The band gaps of 6 crystals that contain nitrogen, calculated at the TASK level with GPAW, are listed in the table. All calculations were carried out on structures previously relaxed with r2SCAN+rVV10. The mean atomic mass is not a calculated result but follows directly from the chemical formula.

| crystal | structure | mean atomic mass (u) | band gap (eV) |
|---|---|---|---|
| BN | R3m | 12.4 | 5.7 |
| B3PN2 | R32 | 15.2 | 2.5 |
| B3AsN2 | R32 | 22.6 | 1.9 |
| BN | P6_3/mmc | 12.4 | 5.8 |
| B2PN | P-6m2 | 16.7 | 0.7 |
| B2PN | Amm2 | 16.7 | 1.2 |

A broad inverse correlation between mean atomic mass and band gap is observed, with a higher mean atomic mass mostly going together with a smaller band gap. One counterexample is found in B3AsN2, whose mean atomic mass is higher than that of B2PN (P-6m2) (22.6 u against 16.7 u) while its band gap is larger (1.9 eV against 0.7 eV). For the 3 crystals that contain phosphorus, the band gap averages 1.5 eV, against 4.5 eV for all other entries.